## Calculated mean nearest-neighbour distance, work function and density of states near the Fermi level of films that contain calcium

The table summarizes r2SCAN results from VASP for the mean nearest-neighbour distance, work function and density of states near the Fermi level of 14 films that contain calcium.

```
crystal        crystal structure    film  mean nearest-neighbour distance (Å)  work function (eV)  DOS within 0.2 eV of the Fermi level (states/eV per atom)
SrCaN(110)                  P2/m  12.6 Å                               2.4213                 2.2                                                       0.34
Ca2N(11-20)                 R-3m   5.3 Å                               2.2469                 2.4                                                       0.57
CaN2(100)                 I4/mmm   7.1 Å                               1.6228                 2.4                                                       0.47
CaSi2(11-20)                R-3m   5.7 Å                               2.4955                 2.6                                                       0.40
Ca3Au(010)                  Pnma   9.7 Å                               3.0072                 2.7                                                       0.82
CaAg(100)                   Cmcm   8.2 Å                               2.9482                 2.9                                                       0.62
SrCa3(111)            Cu3Au type   6.4 Å                               3.8594                 2.9                                                       1.47
CaAs(10-10)                P-62m  18.0 Å                               2.7852                 3.2                                                       0.15
CaHg(110)              CsCl type  15.8 Å                               3.2218                 3.2                                                       0.61
Ca2GeSn(010)                Amm2   7.0 Å                               2.8835                 3.5                                                       0.52
CaIn2(11-20)            P6_3/mmc   4.9 Å                               3.0325                 3.6                                                       0.64
CaSiGe(11-20)                R3m   5.8 Å                               2.6125                 3.6                                                       0.76
CaBi2(001)                  Cmcm   6.8 Å                               3.2360                 4.0                                                       0.93
CaPd2Ge2(100)             I4/mmm   8.5 Å                               2.5844                 4.1                                                       0.52
```

The density of states near the Fermi level spans from 0.15 states/eV per atom for CaAs(10-10) up to 1.47 states/eV per atom for SrCa3(111). There is a general trend for the density of states near the Fermi level to be higher where the mean nearest-neighbour distance is larger. CaAs(10-10) does not fit this tendency: its mean nearest-neighbour distance is larger than that of Ca2N(11-20) (2.7852 Å against 2.2469 Å), yet its density of states near the Fermi level is lower (0.15 states/eV per atom against 0.57 states/eV per atom).